For 9 crystals that contain gallium, the table gives band gaps. The values come from PBE+D3(BJ) calculations that I run in CP2K 2026.2. Before these calculations, PBE serves to relax the crystal structures. Unlike the other columns, the mean atomic mass follows directly from the formula.

```
crystal,structure,band gap (eV),mean atomic mass (u)
Ga3InO6,Cm,1.583,42.0
Ga2CdO4,spinel,1.583,45.1
Lu4AlGa3O12,R3,3.033,56.4
AgGaS2,I-42d,0.837,60.4
AlGa2As3,P3m1,0.483,65.2
GaInAsN,R3m,0.000,68.4
GaIn4P5,R3m,0.348,68.4
AlGa2InSbAs3,R3m,0.000,78.5
GaIn3As4,Amm2,0.000,89.2
```

As a rule, though not a strict one, a crystal with a higher mean atomic mass has a smaller band gap. Against this tendency, Lu4AlGa3O12 has a higher mean atomic mass than Ga3InO6 (56.4 u against 42.0 u) and yet a larger band gap (3.033 eV against 1.583 eV). Of the crystals in the table, 3 contain oxygen. Their mean band gap is 2.066 eV, against 0.278 eV for the others.

Keep in mind that PBE+D3(BJ) tends to give smaller band gaps than measurements do.